The density, formation energy and mean nearest-neighbour distance of crystals of space group P2_1/m from calculation

Calculations with MACE-MPA-0+D3(BJ) in MACE 0.3.16 gave the density, formation energy and mean nearest-neighbour distance for 15 crystals of space group P2_1/m, which are tabulated below. Values of the mean atomic mass were taken from the formula of each crystal rather than from the calculations.

```
crystal    density (g/cm³)  mean atomic mass (u)  formation energy (eV/atom)  mean nearest-neighbour distance (Å)
CsPH2O4              3.250                 28.74                     -2.0635                                1.474
ZnSnO2               6.197                 54.02                     -1.3785                                2.096
HfS3                 5.778                 68.67                     -1.3801                                2.332
BaCSNCl              3.246                 46.17                     -1.2889                                2.016
W2SeS3               8.162                 90.47                     -0.8570                                2.426
ZrTiS4               3.992                 44.56                     -1.4646                                2.487
La2Si2O7             4.564                 40.54                     -3.4479                                1.765
ZrTiSe4              5.899                 75.83                     -1.1615                                2.624
RbHfAgTe3            6.827                125.77                     -0.7591                                2.941
Y2Si2O7              4.005                 31.45                     -3.4478                                1.737
CsAsH2O4             3.597                 34.23                     -1.5781                                1.496
ZrSi2N4              3.909                 29.06                     -1.1746                                1.781
ZnPbO2               7.639                 76.14                     -1.2873                                2.064
CdSnO2               6.492                 65.78                     -1.2795                                2.141
ZrTiO4               5.110                 33.85                     -3.3434                                1.973
```

The formation energy ranged from -3.4479 eV/atom for La2Si2O7 to -0.7591 eV/atom for RbHfAgTe3. Crystals with a higher formation energy mostly showed a higher mean atomic mass as well. The comparison of ZrSi2N4 with HfS3 ran counter to this: a formation energy of -1.1746 eV/atom against -1.3801 eV/atom came with a mean atomic mass of 29.06 u against 68.67 u, so the mean atomic mass of ZrSi2N4 was lower. The trend was likewise not followed by CsPH2O4 relative to La2Si2O7. The formation energy was -2.0635 eV/atom for CsPH2O4 and -3.4479 eV/atom for La2Si2O7, while the mean atomic mass was 28.74 u for CsPH2O4 and 40.54 u for La2Si2O7, so a higher formation energy was paired with a mean atomic mass that was lower. For the 3 crystals that contain silicon, the mean formation energy came to -2.6901 eV/atom. For the remaining crystals it came to -1.4868 eV/atom.

The calculations did not show that all of the crystals can be prepared. Some of them exist only on paper.